Calculated volume per atom and density of elemental crystals

The table lists 11 elemental crystals with their volume per atom and density. All values were calculated with vdW-DF-cx in VASP.

| crystal | volume per atom (Å³) | density (g/cm³) |
|---|---|---|
| C (Pm-3m) | 6.1 | 3.27 |
| Be (P4/mmm) | 11.1 | 1.34 |
| Ru (hcp) | 13.4 | 12.52 |
| Si (P6/mmm) | 15.0 | 3.12 |
| Mo (bcc) | 15.4 | 10.33 |
| Ag (fcc) | 16.7 | 10.74 |
| Cd (bcc) | 21.6 | 8.65 |
| Mg (hcp) | 22.9 | 1.76 |
| In (bcc) | 26.2 | 7.28 |
| Te (R-3m) | 31.5 | 6.72 |
| Sn (diamond) | 35.2 | 5.60 |

Of all crystals here, Sn has the largest volume per atom. Its value is 35.2 Å³. The smallest volume per atom belongs to C, with 6.1 Å³. In this table, the volume per atom and the density show no clear relation. Mean atomic mass over volume per atom gives the density. The mass is in u and the volume in Å³. A factor of 1.6605 then gives g/cm³.